**A table of Debye temperature, mean nearest-neighbour distance and density for crystals of space group Amm2 that contain phosphorus**

We calculated the Debye temperature, mean nearest-neighbour distance and density of 13 crystals of space group Amm2 that contain phosphorus with PET-OMat-S, using UPET 0.3.1, and list them in the table.

```
crystal,elastic Debye temperature (K),mean nearest-neighbour distance (Å),density (g/cm³)
Al4PN3,727.7,1.975,2.9
B8SbAsP6,817.1,1.986,3.8
Al2B2AsP3,613.6,2.141,3.0
MnFe2Co3P3,548.0,2.220,7.3
Co2Ni4P3,438.3,2.221,7.6
Mn2FeCo3P3,516.7,2.241,7.2
Al4SbAsP2,391.9,2.447,3.2
Ga4SbAsP2,327.6,2.450,4.7
TaRe2WP4,410.0,2.456,12.2
Al2In2SbP3,311.6,2.489,4.0
TaNbMoP3,510.0,2.510,8.2
In4SbAsP2,241.5,2.642,5.0
Na6SbPTe8,119.3,2.869,4.3
```

The mean nearest-neighbour distance and the Debye temperature largely run against each other: a larger mean nearest-neighbour distance usually comes with a lower Debye temperature. One exception is TaNbMoP3, which has a larger mean nearest-neighbour distance than Al4SbAsP2 (2.510 Å against 2.447 Å) but a higher Debye temperature (510.0 K against 391.9 K). Going down the group in the series Al4SbAsP2 391.9 K, Ga4SbAsP2 327.6 K, In4SbAsP2 241.5 K, the Debye temperature decreases steadily. The highest Debye temperature belongs to B8SbAsP6 (817.1 K) and the lowest to Na6SbPTe8 (119.3 K). The 6 crystals that contain antimony have a mean Debye temperature of 368.2 K, against 537.8 K for the others.